## Calculated volume per atom and formation energy of crystals that contain arsenic

Below are the volume per atom and formation energy of 6 crystals that contain arsenic. They were calculated with r2SCAN+D3(BJ)-ATM. The program was the unnamed code. Mean atomic mass comes directly from the formula. The calculations do not produce it.

```
crystal      structure  volume per atom (Å³)  mean atomic mass (u)  formation energy (eV/atom)
AlIn5Sb4As2         Cm                 31.41                103.16                      -0.258
In6As5P           P3m1                 27.70                 91.21                      -0.369
In2AsP          Pmn2_1                 26.77                 83.88                      -0.366
Nb2AsP            Imm2                 16.60                 72.93                      -0.975
AlIn5As2P4          Cm                 25.35                 72.90                      -0.416
NbSiAs          P4/nmm                 16.02                 65.30                      -0.685
```

Among these crystals, the formation energy is highest for AlIn5Sb4As2 (-0.258 eV/atom). It is lowest for Nb2AsP (-0.975 eV/atom). Where the volume per atom is larger, the formation energy is usually higher too. Compare In6As5P with In2AsP. The volume per atom is larger for In6As5P (27.70 Å³ against 26.77 Å³). The formation energy is lower for In6As5P (-0.369 eV/atom against -0.366 eV/atom). This runs against the tendency.